Calculated electron affinity, ionisation energy and band gap for films that contain sulfur

Below are 6 films that contain sulfur. For each one, the table gives electron affinity, ionisation energy and band gap. The values come from PBEsol+D3(BJ) calculations in VASP. The structures used here come from an earlier relaxation with PBEsol.

| crystal | crystal structure | film | electron affinity (eV) | ionisation energy (eV) | band gap (eV) |
|---|---|---|---|---|---|
| AgBi2S3Cl(010) | P2_1/m | 9.9 Å | 4.089 | 5.2 | 1.141 |
| AgBiS2(11-20) | R-3m | 8.3 Å | 3.496 | 5.2 | 1.720 |
| ZnS(11-20) | R3m | 7.6 Å | 3.522 | 6.2 | 2.628 |
| BaSeS3(100) | P2_1/m | 16.3 Å | 3.700 | 4.8 | 1.085 |
| Zn2TeS(11-20) | P3m1 | 6.1 Å | 3.534 | 5.6 | 2.101 |
| GeS2(110) | I-42d | 13.8 Å | 4.641 | 6.6 | 1.995 |

GeS2(110) has the highest ionisation energy, at 6.6 eV. BaSeS3(100) has the lowest, at 4.8 eV. As a rule, a larger band gap comes with a higher ionisation energy. The rule is not strict. ZnS(11-20) and GeS2(110) are one exception. The band gap of ZnS(11-20) is larger (2.628 eV against 1.995 eV). But its ionisation energy is lower (6.2 eV against 6.6 eV).